Calculated ionisation energy, electron affinity and minimum direct gap of films that contain carbon

Calculations with HSE06@PBE in GPAW gave the ionisation energy, electron affinity and minimum direct gap listed here for 11 films that contain carbon. Before these calculations, all structures had been relaxed with PBE.

<table>
<tr><th>crystal</th><th>crystal structure</th><th>film</th><th>ionisation energy (eV)</th><th>electron affinity (eV)</th><th>minimum direct gap (eV)</th></tr>
<tr><td>Cs2TeC2SN2(100)</td><td>–</td><td>8 Å, Te at the surface</td><td>5.7</td><td>1.35</td><td>4.3</td></tr>
<tr><td>SnCO4(100)</td><td>I-4</td><td>7.3 Å</td><td>9.4</td><td>5.22</td><td>4.3</td></tr>
<tr><td>MgC2(001)</td><td>I4/mmm</td><td>8.4 Å</td><td>7.7</td><td>3.72</td><td>4.1</td></tr>
<tr><td>Al2CO(11-20)</td><td>P-6m2</td><td>6.9 Å</td><td>5.9</td><td>2.63</td><td>3.5</td></tr>
<tr><td>Ag2CO3(001)</td><td>P2_1/m</td><td>5.0 Å</td><td>6.9</td><td>4.03</td><td>3.2</td></tr>
<tr><td>SiC(110)</td><td>zinc blende</td><td>9.2 Å, H-capped</td><td>5.7</td><td>2.70</td><td>3.0</td></tr>
<tr><td>Cs2PdC2(11-20)</td><td>P-3m1</td><td>11.5 Å</td><td>3.1</td><td>1.06</td><td>2.4</td></tr>
<tr><td>K2PdC2(11-20)</td><td>P-3m1</td><td>5.2 Å</td><td>2.5</td><td>0.68</td><td>1.8</td></tr>
<tr><td>HfSiC2(11-20)</td><td>R3m</td><td>6.6 Å</td><td>4.2</td><td>2.61</td><td>1.6</td></tr>
<tr><td>Al2CS(11-20)</td><td>R3m</td><td>8.7 Å</td><td>5.1</td><td>3.73</td><td>1.6</td></tr>
<tr><td>NbGaC2(10-10)</td><td>P6_3mc</td><td>5.9 Å</td><td>3.6</td><td>3.02</td><td>0.6</td></tr>
</table>

Where the minimum direct gap is larger, the ionisation energy is mostly higher too. Cs2TeC2SN2(100) departs from this pattern relative to Ag2CO3(001). Its minimum direct gap is larger, 4.3 eV against 3.2 eV, while its ionisation energy is lower, 5.7 eV against 6.9 eV. Another case runs against the trend: Cs2PdC2(11-20) has a larger minimum direct gap than Al2CS(11-20) (2.4 eV and 1.6 eV), but the ionisation energy of Cs2PdC2(11-20) is lower, with 3.1 eV against 5.1 eV. The 3 crystals that contain oxygen have a mean ionisation energy of 7.4 eV, the others one of 4.7 eV. At 9.4 eV, the ionisation energy of SnCO4(100) is the highest in the table. The lowest is that of K2PdC2(11-20), at 2.5 eV.